We calculated the minimum direct gap, volume per atom and density of 16 crystals of three elements with PBE, running the calculations in VASP. The table gathers the results.

```
crystal           minimum direct gap (eV)  volume per atom (Å³)  density (g/cm³)
CaLi2I4 (P-42m)                       4.1                  41.7              3.2
Zn3Se2S (Imm2)                        1.3                  22.4              4.8
Zn3P2O8 (C2/c)                        3.4                  13.8              3.6
NaReO4 (I4_1/a)                       3.6                  15.0              5.0
BeHgS2 (R3m)                          0.8                  20.1              5.7
Si3Ge2C5 (P3m1)                       3.2                  11.2              4.3
Na2ZnS2 (P2_1/c)                      2.3                  21.7              2.7
YAlO3 (Imma)                          4.4                  10.4              5.2
YAl3O6 (R3)                           4.9                   9.9              4.5
Pb4Te3Se (R-3m)                       0.7                  34.0              7.9
Zn3PbS4 (R3m)                         1.3                  23.3              4.7
CsSrBr3 (Pnma)                        4.5                  42.4              3.6
Li3PSe4 (I-42m)                       1.9                  23.5              3.3
AlB2N3 (Imm2)                         3.3                   7.4              3.4
LiRhO2 (R-3m)                         1.4                   9.7              6.1
Ag2SeBr6 (Fm-3m)                      1.0                  29.6              4.8
```

For volume per atom, the table runs from 7.4 Å³ for AlB2N3 up to 42.4 Å³ for CsSrBr3. The volume per atom and the minimum direct gap do not follow each other in any clear way across these crystals. A mean volume per atom of 9.2 Å³ for the 3 crystals that contain aluminium stands against 23.7 Å³ for all the others.